# Volume per atom and elastic constant C44 of crystals of space group P4/mmm that contain ruthenium

The following table gives calculated volume per atom and elastic constant C44 for 12 crystals of space group P4/mmm that contain ruthenium. The calculations used MACE-MPA-0 and were carried out with MACE.

\begin{tabular}{lrr}
\hline
crystal & volume per atom (Å³) & C44 (GPa) \\
\hline
Co2RhRu & 12.59 & 159.29 \\
TaCo2Ru & 13.09 & 152.45 \\
Co2NiRu & 11.77 & 134.74 \\
Fe2CoRu & 12.33 & 132.93 \\
Cr6IrRuN2 & 10.81 & 90.72 \\
Ta3AlRu2 & 16.40 & 81.19 \\
Ba2ZrRuO6 & 14.49 & 74.89 \\
TiTaRu2 & 15.15 & 66.96 \\
Nb2CuRu & 15.74 & 60.00 \\
Sr2NbRuO6 & 13.18 & 55.56 \\
Ti2TaNbRu4 & 15.24 & 54.03 \\
Ta5Nb2Ru7 & 16.17 & 42.10 \\
\hline
\end{tabular}

A larger volume per atom goes, for most of the crystals, with a lower elastic constant C44. Ta3AlRu2 and Sr2NbRuO6 run against the tendency: with a volume per atom of 16.40 Å³ against 13.18 Å³, Ta3AlRu2 has the larger volume per atom, whereas its elastic constant C44, 81.19 GPa against 55.56 GPa, is higher. Co2RhRu and Cr6IrRuN2 also do not follow the tendency. The volume per atom of Co2RhRu is 12.59 Å³ and that of Cr6IrRuN2 is 10.81 Å³, so Co2RhRu has the larger volume per atom. Its elastic constant C44, however, is 159.29 GPa, which is higher than the 90.72 GPa of Cr6IrRuN2. Although their volume per atom is almost equal, 13.09 Å³ for TaCo2Ru and 13.18 Å³ for Sr2NbRuO6, the elastic constant C44 differs markedly: 152.45 GPa against 55.56 GPa. For the 5 crystals that contain tantalum, the volume per atom averages 15.21 Å³. The other crystals average 12.99 Å³. Of the crystals listed, Ta3AlRu2 has the largest volume per atom (16.40 Å³) and Cr6IrRuN2 the smallest (10.81 Å³).